### Overview of the calculated formation energy and mean nearest-neighbour distance of crystals that contain platinum

Calculations with PET-OMat-S, carried out in UPET, provided the formation energy and mean nearest-neighbour distance of the 7 crystals that contain platinum given in the table.

<table>
<tr><th>crystal</th><th>formation energy (eV/atom)</th><th>mean nearest-neighbour distance (Å)</th></tr>
<tr><td>Ag2Pt3Ru5 (Cmmm)</td><td>0.3647</td><td>2.709</td></tr>
<tr><td>CoPt (R-3m)</td><td>-0.0357</td><td>2.654</td></tr>
<tr><td>MnGaPt (P6_3/mmc)</td><td>-0.4541</td><td>2.595</td></tr>
<tr><td>MnFeCo3Pt3 (Pmmm)</td><td>-0.1482</td><td>2.584</td></tr>
<tr><td>NiCu6Pt (P4/mmm)</td><td>-0.0623</td><td>2.540</td></tr>
<tr><td>Pt2Sb2PCl (P2_1)</td><td>-0.4082</td><td>2.537</td></tr>
<tr><td>HfPt2SnS8 (C2/m)</td><td>-0.6313</td><td>2.444</td></tr>
</table>

Of the crystals listed, Ag2Pt3Ru5 has the highest formation energy (0.3647 eV/atom) and HfPt2SnS8 the lowest formation energy (-0.6313 eV/atom). The mean nearest-neighbour distances and formation energies in the table are broadly correlated: crystals with a larger mean nearest-neighbour distance mostly show a higher formation energy. One deviation from the trend is found when MnGaPt is compared with NiCu6Pt: with a larger mean nearest-neighbour distance (2.595 Å against 2.540 Å), MnGaPt nevertheless has a formation energy that is lower (-0.4541 eV/atom against -0.0623 eV/atom).